# Results for crystals of space group P-31m: refractive index at 193 nm and lattice parameter c

Below are the refractive index at 193 nm and lattice parameter c of 7 crystals of space group P-31m, all calculated with PBEsol in VASP.

\begin{tabular}{lrr}
\hline
crystal & refractive index at 193 nm & c (Å) \\
\hline
Mo2Si & 1.03 & 5.406 \\
CaW2O6 & 1.86 & 5.239 \\
SrW2O6 & 1.85 & 5.144 \\
SrBi2O6 & 2.34 & 5.345 \\
BaW2O6 & 1.92 & 5.430 \\
MgW2O6 & 1.87 & 4.703 \\
W2Si & 1.47 & 5.534 \\
\hline
\end{tabular}

No clear link shows up between the refractive index at 193 nm and the lattice parameter c in this set.